**Values of net spin moment per atom and volume per atom for a set of crystals of three elements**

This table lists the net spin moment per atom and volume per atom of 13 crystals of three elements. All values were calculated with PBE in VASP.

```
crystal        structure  net moment per atom (μB)  volume per atom (Å³)
TiBrCl      half-Heusler                     0.667                  22.6
Mn7Cu17Pd4          P4mm                     0.161                  13.2
Ca2CrO4           I4/mmm                     0.283                  11.9
CoIrW6              Pm-3                     0.131                  15.4
ZrAl6Fe6            Immm                     0.760                  13.7
LaMn3In6          P2_1/m                     0.000                  22.5
CdCoO3              C2/c                     0.200                  11.5
VAlSb             P3_112                     0.149                  17.1
Nb2FeC2           P4/mbm                     0.000                  10.9
Ba2Ni3P4            Ibam                     0.000                  18.7
FeCu2Sn             Amm2                     0.579                  14.4
ScHfCo2          Heusler                     0.281                  15.5
Li3CoF6              R-3                     0.200                  10.4
```

TiBrCl and LaMn3In6 have nearly equal volume per atom, 22.6 Å³ and 22.5 Å³. Yet for TiBrCl the net spin moment per atom is 0.667 μB, and for LaMn3In6 it is 0.000 μB. Look at the volume per atom and net spin moment per atom columns side by side. No clear trend appears in this set.